**Calculated bulk modulus and band gap for crystals that contain aluminium**

The table below lists the bulk modulus and band gap of 10 crystals that contain aluminium, all calculated with PBEsol in GPAW.

| crystal | structure | bulk modulus (GPa) | band gap (eV) |
|---|---|---|---|
| Al2InAs2P | Cm | 71.1 | 1.200 |
| Al4Sb3As | I-42m | 58.1 | 1.003 |
| AlGaBi2 | P-4m2 | 42.8 | 0.000 |
| AlCuTe2 | R-3m | 47.9 | 0.000 |
| Al3AsP2 | Imm2 | 81.8 | 1.333 |
| MgAl2Se4 | spinel | 67.7 | 1.695 |
| Al3In | Cmmm | 66.4 | 0.000 |
| MgAl4CdO8 | F-43m | 189.1 | 3.529 |
| AlGa3In2As6 | C222 | 65.8 | 0.248 |
| Al3GaSb3As | R3m | 56.6 | 0.318 |

Band gap and bulk modulus broadly go together here: a larger band gap usually comes with a higher bulk modulus. Compare Al3GaSb3As and Al3In. Although Al3GaSb3As has the larger band gap (0.318 eV, with 0.000 eV for Al3In), its bulk modulus is lower, at 56.6 GPa against 66.4 GPa. For bulk modulus, the extremes are MgAl4CdO8 at 189.1 GPa and AlGaBi2 at 42.8 GPa, the former being the highest and the latter the lowest in the set. With PBEsol, calculated band gaps generally come out smaller than measured. Not all of these crystals need exist outside calculations. Some are purely hypothetical, and these results say nothing about whether they can be made.